Calculated values of the transverse speed of sound and lattice parameter a are reported for 6 crystals of the CsCl type. SIESTA was used throughout, with AM05 as the method.

| crystal | transverse speed of sound (km/s) | a (Å) |
|---|---|---|
| AlRh | 3.535 | 2.97 |
| ScAg | 2.340 | 3.38 |
| LuAu | 1.788 | 3.48 |
| CsCl | 1.550 | 4.13 |
| CsBr | 1.399 | 4.31 |
| CsI | 1.277 | 4.59 |

- Of all entries, CsI shows the largest lattice parameter a (4.59 Å) and AlRh the smallest (2.97 Å).
- When the crystals are sorted by lattice parameter a, they appear in exactly the reverse order of that obtained by sorting by transverse speed of sound, without exception.
- The mean lattice parameter a amounts to 4.34 Å for the 3 crystals that contain caesium and to 3.28 Å for the others.
- The series CsCl 4.13 Å, CsBr 4.31 Å, CsI 4.59 Å differs by a single element taken from successive rows of one group, and the lattice parameter a rises at every step.